The table covers 9 crystals that contain copper. Its columns give the net spin moment per atom and density of states near the Fermi level. Every value comes from a calculation with PBE in VASP 6.6.1. Before these calculations, the structures had been relaxed with PBEsol.

| crystal | structure | net moment per atom (μB) | DOS within 0.2 eV of the Fermi level (states/eV per atom) |
|---|---|---|---|
| CrIn2FeCu4 | R-3m | 0.79 | 0.535 |
| CoNiCu | I4mm | 0.73 | 0.884 |
| CoNiCu | C2/m | 0.72 | 0.928 |
| CoNi2Cu | P2/m | 0.67 | 1.287 |
| InCo3NiCu3 | P-6m2 | 0.61 | 1.000 |
| FeCuH4 | Cmmm | 0.29 | 0.430 |
| CoCu4 | C2/m | 0.27 | 0.712 |
| TlCuF4 | R-3m | 0.07 | 0.606 |
| CuF2 | rutile | 0.00 | 0.780 |

The table shows no clear relation between the density of states near the Fermi level and the net spin moment per atom. In net spin moment per atom, CrIn2FeCu4 leads the table with 0.79 μB. CuF2 comes last with 0.00 μB. Averaged over the 4 crystals that contain nickel, the net spin moment per atom is 0.68 μB. Averaged over the others, it is 0.28 μB.